Using LDA as implemented in GPAW, the band gaps were computed for 14 crystals of space group C2. The table summarizes these values. The crystal structures were relaxed beforehand with a different method, r2SCAN. The mean atomic mass is derived from the composition given by the formula, not from any calculation.

| crystal | mean atomic mass (u) | band gap (eV) |
|---|---|---|
| HfTiSi3Ge | 63.9 | 0.00 |
| SiGeSn2O8 | 38.8 | 2.65 |
| Y3Sc3Ta2O14 | 44.9 | 3.43 |
| Ti2WSi2Ge4 | 69.6 | 0.00 |
| ZrTiSi2Ge2 | 56.8 | 0.00 |
| Sn2TeS3 | 76.9 | 1.34 |
| Si5Ge7 | 54.1 | 0.70 |
| TiMoSi2Ge2 | 57.5 | 0.00 |
| TaNb3P4 | 72.9 | 0.00 |
| Si2SnO6 | 30.1 | 3.29 |
| Al5As2P3 | 37.8 | 1.38 |
| AlGa2P3 | 43.2 | 1.48 |
| CaAgAuSiS4 | 62.7 | 0.64 |
| ZrSi3Ge2N8 | 30.9 | 1.92 |

A higher mean atomic mass usually goes together with a smaller band gap in this table. Not every pair follows this rule. With 76.9 u against 56.8 u, Sn2TeS3 has a higher mean atomic mass than ZrTiSi2Ge2, but its band gap is larger: 1.34 eV compared with 0.00 eV. The mean band gap is 3.12 eV among the 3 crystals that contain oxygen and 0.68 eV among those that do not.